Table of effective electron mass and mean nearest-neighbour distance for crystals of space group P3m1

Here are 11 crystals of space group P3m1. The columns show effective electron mass and mean nearest-neighbour distance. These are calculated values. The method is TPSS, and the program is VASP. The mean atomic mass is not a calculated result. It follows from the formula.

| crystal | electron mass (mₑ) | mean atomic mass (u) | mean nearest-neighbour distance (Å) |
|---|---|---|---|
| Al2InAsP2 | 0.34 | 51 | 2.43 |
| Mg2HgSeS2 | 0.13 | 65 | 2.52 |
| Ga5InN6 | 0.11 | 46 | 1.97 |
| YScInN3 | 0.46 | 48 | 2.33 |
| Ga3InN4 | 0.09 | 48 | 1.98 |
| AlGa2N3 | 0.19 | 35 | 1.93 |
| Al5InN6 | 0.35 | 28 | 1.91 |
| InBN2 | 0.14 | 38 | 1.71 |
| Cs3SbAsI9 | 0.34 | 124 | 3.18 |
| Al2Ga3InP6 | 0.18 | 47 | 2.39 |
| YScGaN3 | 0.35 | 41 | 2.26 |

The top value of the effective electron mass belongs to YScInN3: 0.46 mₑ. The bottom value belongs to Ga3InN4: 0.09 mₑ. The mean atomic mass and the effective electron mass show no clear relation in this table. 5 of the crystals contain gallium. Their mean effective electron mass is 0.18 mₑ. For the others it is 0.29 mₑ.